This table covers 9 crystals that contain tantalum. Listed are mean nearest-neighbour distance, density and formation energy, calculated at the AM05 level with VASP.

| crystal | structure | mean nearest-neighbour distance (Å) | density (g/cm³) | formation energy (eV/atom) |
|---|---|---|---|---|
| TaMoSi2Ge2 | I4_1md | 2.667 | 9.107 | -0.4052 |
| TaRuWMo | F-43m | 2.712 | 15.184 | -0.0881 |
| TaAlPt2 | P4/mmm | 2.680 | 16.573 | -0.8009 |
| TiTaVSi6 | P2 | 2.508 | 6.145 | -0.6621 |
| Ti2TaC3 | P-3m1 | 2.167 | 8.440 | -0.8391 |
| Ta3W5 | Pmmm | 2.748 | 18.706 | -0.0816 |
| HfTaC2 | P4/mmm | 2.246 | 13.899 | -0.8459 |
| TiTaMo2 | P4mm | 2.712 | 10.992 | -0.0846 |
| Ta2SiGe | Immm | 2.582 | 12.120 | -0.2269 |

Ta3W5 has the highest formation energy, -0.0816 eV/atom, and HfTaC2 the lowest, -0.8459 eV/atom. Crystals with a larger mean nearest-neighbour distance mostly have a higher formation energy as well. An exception: TaAlPt2 has a mean nearest-neighbour distance of 2.680 Å against 2.582 Å for Ta2SiGe, so the larger value, but a formation energy of -0.8009 eV/atom against -0.2269 eV/atom, which is lower.